**Band gap and formation energy of crystals of space group R-3m that contain selenium**

For 9 crystals of space group R-3m that contain selenium, the band gap and formation energy were obtained from LDA calculations carried out with VASP, and the results are collected in the following table. The mean atomic mass is obtained from the formula, not from the computational results.

```
crystal     band gap (eV)  formation energy (eV/atom)  mean atomic mass (u)
Na2CdSe2O6           3.82                       -1.44                 37.48
Ge3SnSe2S6           0.00                       -0.32                 57.24
Pb2TeSe              0.28                       -0.44                155.24
Rb2CdSe2O6           4.00                       -1.56                 48.84
K2CdSe2O6            3.98                       -1.55                 40.41
Hg5Te3Se2            0.00                       -0.09                154.37
Cd2TeSe              0.00                       -0.34                107.85
NbSe2                0.00                       -0.84                 83.62
Cs2CdSe2O6           3.89                       -1.56                 57.47
```

Along the series Na2CdSe2O6 3.82 eV, K2CdSe2O6 3.98 eV, Rb2CdSe2O6 4.00 eV, Cs2CdSe2O6 3.89 eV, which differ only in one element from the same group, the band gap rises at some steps and falls at others. A higher formation energy is usually accompanied by a smaller band gap in this table.

Not every pair follows the trend. Pb2TeSe, whose formation energy is higher than that of NbSe2 (-0.44 eV/atom versus -0.84 eV/atom), has a band gap of 0.28 eV, which is larger than the 0.00 eV found for NbSe2. The 4 crystals that contain oxygen have a mean band gap of 3.92 eV, compared with 0.06 eV for the others.